# Crystals of four elements: band gap and effective electron mass

For 17 crystals of four elements, the band gap and effective electron mass were calculated with LDA in VASP and collected in the table below. All crystal structures came from an earlier relaxation with PBEsol. Mean atomic masses were taken from the formulas, not from the calculations.

| crystal | structure | mean atomic mass (u) | band gap (eV) | electron mass (mₑ) |
|---|---|---|---|---|
| ScAlSi2O7 | C2 | 21.83 | 4.618 | 1.5 |
| Ba3Sc2O5F2 | I4/mmm | 51.66 | 3.908 | 0.6 |
| YScAl2O6 | P-3m1 | 28.38 | 3.869 | 0.4 |
| Sr2ZrHfO6 | I4/m | 54.09 | 3.816 | 0.7 |
| BaSrZr2O6 | Fm-3m | 50.34 | 3.170 | 0.5 |
| ScAl2InN4 | I-4 | 33.72 | 2.596 | 0.3 |
| CsKPdF6 | F-43m | 43.60 | 2.166 | 2.6 |
| YAl2Cu3O6 | C2/m | 35.79 | 2.087 | 0.7 |
| ScAlCu2O4 | C2/m | 32.88 | 2.074 | 0.7 |
| AlIn2B3N6 | P31m | 31.09 | 2.021 | 0.3 |
| YSc2In2N5 | P-1 | 47.85 | 1.363 | 0.4 |
| AgAuRe2O8 | I-4 | 67.10 | 1.062 | 0.8 |
| ZrHfGe2O8 | Amm2 | 45.25 | 1.020 | 0.3 |
| CuAuRe2O8 | I-4 | 63.41 | 0.690 | 1.0 |
| MgZnGeO3 | P3m1 | 35.05 | 0.677 | 1.4 |
| AlIn2AsP2 | P3m1 | 65.58 | 0.561 | 0.1 |
| HfCu2WO6 | R-3 | 58.54 | 0.520 | 0.5 |

CsKPdF6 came out with the largest effective electron mass (2.6 mₑ), while AlIn2AsP2 had the smallest (0.1 mₑ). In this set, the effective electron mass did not follow the band gap in any clear way. The band gaps here were computed with LDA, which usually gives smaller values than measurement.